The following table covers 11 crystals of two elements and gives their effective hole mass and effective electron mass as calculated with r2SCAN in VASP 6.6.1. A prior PBEsol relaxation fixes the structures used here. The calculations do not produce the mean atomic mass. The formula determines it.

| crystal | hole mass (mₑ) | electron mass (mₑ) | mean atomic mass (u) |
|---|---|---|---|
| HfO2 (rutile) | 1.93 | 0.758 | 70 |
| AlP (wurtzite) | 0.47 | 0.319 | 29 |
| Y2O3 (P-3m1) | 0.93 | 0.782 | 45 |
| MnO (R-3m) | 0.83 | 0.336 | 35 |
| Cu2O (Pn-3m) | 0.43 | 0.921 | 48 |
| SnO2 (rutile) | 1.41 | 0.212 | 50 |
| HfO2 (P2_1/c) | 2.48 | 1.348 | 70 |
| Si3C5 (P-43m) | 0.46 | 0.638 | 18 |
| SiC (R3m) | 0.60 | 0.494 | 20 |
| MnTe (Cmc2_1) | 0.97 | 0.745 | 91 |
| ScN (P6_3/mmc) | 0.35 | 0.383 | 29 |

In general, where the mean atomic mass is higher, the effective hole mass is larger too. Compare Cu2O and SiC. The mean atomic mass of Cu2O is higher, 48 u against 20 u, yet its effective hole mass of 0.43 mₑ is smaller than the 0.60 mₑ of SiC.

Si3C5 and ScN form another counterexample. ScN carries the higher mean atomic mass of the two, 29 u to 18 u, yet ScN ends up with a smaller effective hole mass, 0.35 mₑ versus 0.46 mₑ. Crystals that contain oxygen, 6 in all, average 1.33 mₑ in effective hole mass, against 0.57 mₑ for the remainder. HfO2 (P2_1/c) has the largest effective hole mass in the table, at 2.48 mₑ, and ScN the smallest, at 0.35 mₑ.